This page collects calculated mean nearest-neighbour distance and surface energy for 10 films with (110) faces. The calculations used MACE-MPA-0+D3(BJ) as implemented in MACE.

| crystal | crystal structure | film | mean nearest-neighbour distance (Å) | surface energy (J/m²) |
|---|---|---|---|---|
| CdTe(110) | zinc blende | 11.7 Å | 2.8001 | 0.33 |
| MgSe(110) | rock salt | 9.7 Å | 2.6409 | 0.95 |
| ZrSnS4(110) | Imma | 7.6 Å | 2.4978 | 0.60 |
| ZnSe2(110) | Pa-3 | 4.4 Å | 2.4335 | 0.48 |
| GaAs(110) | zinc blende | 4.0 Å | 2.4266 | 0.77 |
| Mg4ZnO5(110) | I4/mmm | 8.5 Å | 2.1033 | 1.16 |
| SnO2(110) | rutile | 13.5 Å | 2.0422 | 1.36 |
| HfSnO4(110) | I4_1/amd | 9.6 Å | 1.9977 | 1.07 |
| Li2O(110) | antifluorite | 13.1 Å | 1.9467 | 1.42 |
| AlN(110) | zinc blende | 7.7 Å | 1.8516 | 2.65 |

The mean nearest-neighbour distance is largest for CdTe(110) and smallest for AlN(110), with values of 2.8001 Å and 1.8516 Å. Crystals with a higher surface energy mostly have a smaller mean nearest-neighbour distance. The tendency does not hold for MgSe(110) and ZnSe2(110). With a surface energy of 0.95 J/m² against 0.48 J/m², MgSe(110) still has a mean nearest-neighbour distance of 2.6409 Å, which is larger than the 2.4335 Å of ZnSe2(110).